For 11 ruthenium-doped crystals we give the distance to the site's neighbours and change in volume per atom. All values were computed with r2SCAN+rVV10 using the unnamed code.

| crystal | crystal structure | defect | mean distance to neighbours (Å) | change in volume (%) |
|---|---|---|---|---|
| InSe | P6_3/mmc | Ru-doped, cell of 32 atoms | 2.4520 | -1.524 |
| GaP | zinc blende | Ru-doped, cell of 54 atoms | 2.2696 | -0.379 |
| GeSb2Te4 | R3m | Ru-doped, cell of 28 atoms | 2.7181 | -3.260 |
| Rh | fcc | Ru-doped, cell of 27 atoms | 2.6585 | -0.064 |
| VIr3 | Cu3Au type | Ru-doped, cell of 32 atoms | 2.6758 | -0.116 |
| InN | wurtzite | Ru-doped, cell of 48 atoms | 1.9634 | -0.407 |
| GaCuSe2 | I-42d | Ru-doped, cell of 40 atoms | 2.4780 | 0.804 |
| ZnO | zinc blende | Ru-doped, cell of 32 atoms | 2.1077 | 1.895 |
| InP | zinc blende | Ru-doped, cell of 32 atoms | 2.2747 | -1.894 |
| Cu2ZnSnS4 | I-4 | Ru-doped, cell of 32 atoms | 2.2557 | -2.280 |
| HfS2 | CdI2 type | Ru-doped, cell of 27 atoms | 2.4384 | -2.304 |

The largest change in volume per atom belongs to Ru-doped ZnO (1.895 %) and the smallest to Ru-doped GeSb2Te4 (-3.260 %). The change in volume per atom does not follow the distance to the site's neighbours in any evident way in these data. Ru-doped InSe (2.4520 Å) and Ru-doped GaCuSe2 (2.4780 Å) are close in distance to the site's neighbours. Their changes in volume per atom, -1.524 % and 0.804 %, are not.